## The gap between filled and empty levels and maximum atomic spin moment of point defects in crystals that contain lithium

The table lists the gap between filled and empty levels and maximum atomic spin moment of 8 point defects in crystals that contain lithium, all calculated with PBE in GPAW. We take the geometries from an earlier relaxation with PBEsol.

| crystal | crystal structure | defect | gap between filled and empty levels (eV) | max. spin moment of an atom (μB) |
|---|---|---|---|---|
| Li4GeO4 | Cmcm | Sb-doped, cell of 36 atoms | 0.311 | 0.16 |
| Li8HfO6 | R-3 | 16.7% N | 0.415 | 0.26 |
| Li2TiO3 | Immm | Ti vacancy, cell of 29 atoms | 0.000 | 0.31 |
| Li3PO4 | P-43n | Pb-doped, cell of 32 atoms | 1.013 | 0.26 |
| Li5AgCl6 | P-3m1 | S-doped, cell of 48 atoms | 0.028 | 0.31 |
| Li2ZnGeO4 | Pc | 12.5% N | 0.552 | 0.28 |
| LiCuBr2 | Pmn2_1 | 12.5% Cd | 0.000 | 0.19 |
| K3Li3AsP | R3m | Sn-doped, cell of 32 atoms | 0.000 | 0.17 |

The 5 crystals that contain oxygen have a mean gap between filled and empty levels of 0.458 eV, the others one of 0.009 eV. The maximum atomic spin moment and the gap between filled and empty levels show no clear relation in this table.